**Results for crystals that contain indium: minimum direct gap and formation energy**

For this table we calculated the minimum direct gap and formation energy of 13 crystals that contain indium, using r2SCAN as implemented in VASP. Keep in mind that the mean atomic mass comes from the chemical formula, not from the calculations.

| crystal | mean atomic mass (u) | minimum direct gap (eV) | formation energy (eV/atom) |
|---|---|---|---|
| AlInO3 (R-3c) | 38.0 | 2.77 | -2.5286 |
| Al2InBN4 (Cm) | 29.5 | 2.54 | -0.8329 |
| Ba2TaInO6 (P4/mmm) | 66.6 | 2.38 | -2.9457 |
| InF3 (Fm-3m) | 43.0 | 2.25 | -2.3039 |
| Sc2Ga2InN5 (Immm) | 41.4 | 2.02 | -0.8826 |
| Al5In3P8 (P3m1) | 45.4 | 1.80 | -0.5702 |
| Ga5InN6 (P2/m) | 45.6 | 1.15 | -0.1197 |
| Sc4InBN6 (P3m1) | 32.5 | 1.10 | -1.2247 |
| AlInAg2Te4 (I-4) | 108.5 | 1.06 | -0.4076 |
| Al2In3Sb5 (C2) | 100.7 | 0.79 | -0.2491 |
| ScInAsN (P3m1) | 62.2 | 0.67 | -0.7768 |
| In5As2P3 (Cm) | 81.7 | 0.61 | -0.3760 |
| InCd2CuS4 (I-42m) | 66.4 | 0.61 | -0.7125 |

The highest formation energy in this set belongs to Ga5InN6 (-0.1197 eV/atom). The lowest belongs to Ba2TaInO6 (-2.9457 eV/atom). As a rule of thumb for this set, the larger the minimum direct gap, the lower the formation energy, with some exceptions. An example that goes the other way: the minimum direct gap of Ga5InN6 (1.15 eV) is larger than that of InCd2CuS4 (0.61 eV), and still Ga5InN6 has a higher formation energy, -0.1197 eV/atom compared with -0.7125 eV/atom.

Keep in mind that these results say nothing about whether each crystal can be made. Some are known only from calculations.